The values in this table are maximum gap near the Fermi level, distance to the site's neighbours and change in volume per atom for 14 point defects in crystals that contain indium, calculated in VASP 6.6.1 at the r2SCAN+D3(BJ) level.

| crystal | crystal structure | defect | max. gap near the Fermi level (eV) | mean distance to neighbours (Å) | change in volume (%) |
|---|---|---|---|---|---|
| InBrO | Pmmn | 25% S | 1.3 | 2.5770 | -1.52 |
| Ga3InSe3S | P3m1 | Al-doped, cell of 32 atoms | 1.2 | 2.4166 | -0.06 |
| GaIn3Se2S2 | Pm | 12.5% Br | 1.0 | 2.8057 | 0.58 |
| InSe | R3m | Ca-doped, cell of 28 atoms | 0.7 | 2.8858 | 0.43 |
| GaIn3Se4 | P3m1 | 8.33% Si | 0.7 | 2.4204 | -0.79 |
| GaInSe2 | P3m1 | 8.33% Sn | 0.6 | 2.7310 | 1.31 |
| In8Se7S | Pm | 12.5% Cd | 0.5 | 2.6487 | -0.26 |
| GaInTeSe | R3m | 14.3% Pb | 0.5 | 2.9791 | 1.87 |
| InTe | R3m | As-doped, cell of 28 atoms | 0.5 | 2.6157 | -2.33 |
| AlIn5Sb6 | Cm | 20% Cd | 0.4 | 2.7941 | -0.76 |
| GaInS2 | P-3m1 | 25% As | 0.3 | 2.3963 | 2.67 |
| GaIn2AsP2 | P3m1 | Pb-doped, cell of 36 atoms | 0.3 | 2.6900 | 1.39 |
| GaIn3Te4 | P3m1 | 16.7% Cd | 0.3 | 2.7871 | -1.34 |
| Ga4In2Se3S3 | Cm | 25% Si | 0.2 | 2.3543 | -0.25 |

- The largest distance to the site's neighbours in the table belongs to GaInTeSe with 14.3% Pb (2.9791 Å), and the smallest to Ga4In2Se3S3 with 25% Si (2.3543 Å).
- Comparing the change in volume per atom with the distance to the site's neighbours across the table, no obvious trend shows up.
- The 5 crystals that contain sulfur have a mean distance to the site's neighbours of 2.5243 Å, while the rest average 2.7200 Å.